Crystals that contain aluminium: band gap, effective hole mass and effective electron mass

For 7 crystals that contain aluminium, band gap, effective hole mass and effective electron mass were computed. The method was PBE, and the program was CP2K. The table shows the results. The mean atomic mass is not a calculated result. It follows from the formula.

| crystal | structure | mean atomic mass (u) | band gap (eV) | hole mass (mₑ) | electron mass (mₑ) |
|---|---|---|---|---|---|
| Li2AlInS4 | I-4 | 35 | 2.79 | 0.76 | 0.4 |
| AlGa2BN4 | Pm | 29 | 2.75 | 0.58 | 0.3 |
| Al4Bi3AsO12 | R3m | 50 | 2.63 | 1.50 | 0.4 |
| YAl4N5 | I4/m | 27 | 2.50 | 0.46 | 0.4 |
| Sc4AlInN6 | C2 | 34 | 1.08 | 0.54 | 0.4 |
| Sc6AlInN8 | Pmmm | 33 | 0.52 | 0.37 | 0.3 |
| Al3In2BN6 | P3m1 | 34 | 0.30 | 0.54 | 0.2 |

Crystals with a larger effective hole mass mostly have a larger band gap as well. Compare Al3In2BN6 and YAl4N5. For Al3In2BN6, the effective hole mass is 0.54 mₑ, for YAl4N5 it is 0.46 mₑ. So the effective hole mass of Al3In2BN6 is larger. But the band gap of Al3In2BN6, 0.30 eV, is smaller than that of YAl4N5, 2.50 eV. Li2AlInS4 has the largest band gap in the table, 2.79 eV. The smallest band gap belongs to Al3In2BN6, with 0.30 eV.